Calculated density and minimum optical phonon frequency for a set of crystals that contain lanthanum

The following table reports calculated values of the density and minimum optical phonon frequency for 15 crystals that contain lanthanum, obtained at the SevenNet-l3i5 level in SevenNet. The mean atomic mass requires no calculation, since it is fixed by the formula of each crystal.

```
crystal,mean atomic mass (u),density (g/cm³),min. optical phonon at Γ (cm⁻¹)
LaLuY2O6 (I-42m),58.8,6.49,-272
La4Pd3O10 (I4/mmm),60.9,7.24,-216
LaYAl2O6 (Pm),37.8,4.96,-204
LaScZnO4 (I4mm),44.7,5.75,-197
LaY2AlO6 (P3m1),44.0,5.46,-167
La2TiGaS6 (Fm-3m),58.8,4.59,-167
BaLaSn2O6 (R32),61.0,6.75,-118
LaLuAl2O6 (P2_1/c),46.4,5.94,-90
La2CrFeO6 (P4/mmm),48.2,6.54,-64
La6ZnSiC2 (P4/mmm),95.1,5.71,-36
LaTi2BiO6 (Cm),54.0,7.02,-31
LaRu3SiGe (P6/mmm),90.5,8.62,-28
NaLaTa2O6 (P4/mmm),62.0,7.79,28
LaFe2RuO6 (R3),44.8,6.13,100
LaAlO3 (P3m1),42.8,5.15,115
```

LaLuY2O6 has the lowest minimum optical phonon frequency in the table, −272 cm⁻¹, whereas that of LaAlO3, 115 cm⁻¹, is the highest. Within this table, the minimum optical phonon frequency and the density show no clear relation to each other. The 3 crystals that contain yttrium have a mean minimum optical phonon frequency of −214 cm⁻¹, compared with −59 cm⁻¹ for the remainder.

Imaginary phonon frequencies appear in the table with a negative sign. Wherever they occur, the structure in its present form is not stable.